Crystals that contain iron compared by Fermi velocity and net spin moment per atom

We calculated the Fermi velocity and net spin moment per atom of 17 crystals that contain iron with PBE in GPAW, and the results are listed below. The structures used here come from an earlier relaxation with PBEsol.

| crystal | structure | mean Fermi velocity (×10⁵ m/s) | net moment per atom (μB) |
|---|---|---|---|
| FeCoPt | Imm2 | 2.761 | 1.6 |
| FeNiRu2 | C2/m | 3.500 | 0.5 |
| FeCo | P2_1/m | 3.242 | 2.1 |
| MnAlFeCo | F-43m | 0.980 | 0.8 |
| FeCoNi2 | Heusler | 1.994 | 1.4 |
| FeCoPd | Imm2 | 2.584 | 1.6 |
| AlFeCoNi | P4mm | 2.464 | 1.1 |
| MnFeTe2 | P-3m1 | 3.305 | 1.2 |
| FeCoPt | P3m1 | 2.752 | 1.5 |
| FeCo2Pt | Pmm2 | 2.655 | 1.6 |
| MnFeNi2 | I-4m2 | 2.442 | 1.8 |
| FeCoCu | P3m1 | 2.690 | 1.2 |
| VFe2 | CdI2 type | 2.717 | 0.6 |
| Fe2NiPt | Pmmm | 4.255 | 1.6 |
| MgFeTe2 | P-4m2 | 0.675 | 1.0 |
| FePd2Pt | Pmmm | 3.308 | 1.0 |
| V2FeAu | P4/mmm | 2.472 | 0.2 |

We looked for a connection between the net spin moment per atom and the Fermi velocity in these data, but there is no clear one. The mean net spin moment per atom is 1.4 μB among the 9 crystals that contain cobalt, compared with 1.0 μB among the rest. The net spin moment per atom ranges from 0.2 μB for V2FeAu up to 2.1 μB for FeCo.